**Volume per atom and band gap on the k-point mesh of crystals of space group C2/m**

For 9 crystals of space group C2/m, the table gives the volume per atom and band gap on the k-point mesh. These values come from calculations with PBE+U, carried out in VASP 6.6.1. Gaps under 0.1 eV are given as zero.

```
crystal,volume per atom (Å³),gap on the k-point mesh (eV)
Gd3Ga7Cu4,18.0,0.0
Rb2Fe3GeF12,16.6,2.6
GdTiClO3,15.7,3.2
NaV4O8,13.7,1.1
VMn3Sn2O8,13.1,0.0
Na2Ti3CrO9,12.6,1.2
SrCr2O5,12.2,0.2
YV4Ag3O12,11.1,0.0
Cr2Fe3NiO8,10.9,1.4
```

Knowing the volume per atom of a crystal in this table tells us little about its band gap on the k-point mesh. Averaged over the 3 crystals that contain vanadium, the band gap on the k-point mesh comes to 0.4 eV. For the remaining crystals the mean is 1.4 eV. By volume per atom alone, YV4Ag3O12 (11.1 Å³) and Cr2Fe3NiO8 (10.9 Å³) are hard to tell apart. Their band gaps on the k-point mesh, 0.0 eV and 1.4 eV, are clearly different.